**Crystals of space group Pmm2 that contain phosphorus: effective hole mass, shear modulus and formation energy**

Calculations with PBEsol in VASP 6.6.1 gave the effective hole mass, shear modulus and formation energy of 12 crystals of space group Pmm2 that contain phosphorus. The table shows the results.

| crystal | hole mass (mₑ) | shear modulus (GPa) | formation energy (eV/atom) |
|---|---|---|---|
| Al4Sb3P | 0.33 | 32 | -0.19 |
| Al2In2SbAsP2 | 0.15 | 32 | -0.25 |
| Al2In4As3P3 | 0.13 | 33 | -0.28 |
| Al6Sb3As2P | 0.28 | 34 | -0.26 |
| Al4Sb2AsP | 0.21 | 34 | -0.26 |
| AlInAsP | 0.18 | 35 | -0.34 |
| Al4SbAsP2 | 0.36 | 39 | -0.38 |
| Al8As7P | 0.24 | 40 | -0.45 |
| Al5InP6 | 0.45 | 43 | -0.51 |
| Ga4As3P | 0.12 | 46 | -0.33 |
| Ga5InP6 | 0.23 | 49 | -0.36 |
| B3AsP2 | 0.27 | 150 | -0.29 |

The shear modulus tends to fall as the formation energy rises. When the formation energy is higher, the shear modulus is mostly lower. B3AsP2 and Al4SbAsP2 go against this trend. B3AsP2 has the higher formation energy of the two, -0.29 eV/atom against -0.38 eV/atom. Yet its shear modulus is higher: 150 GPa against 39 GPa. Ga4As3P and Al8As7P are another exception. Ga4As3P has the higher formation energy, with -0.33 eV/atom against -0.45 eV/atom. Yet its shear modulus is higher than that of Al8As7P, with 46 GPa against 40 GPa.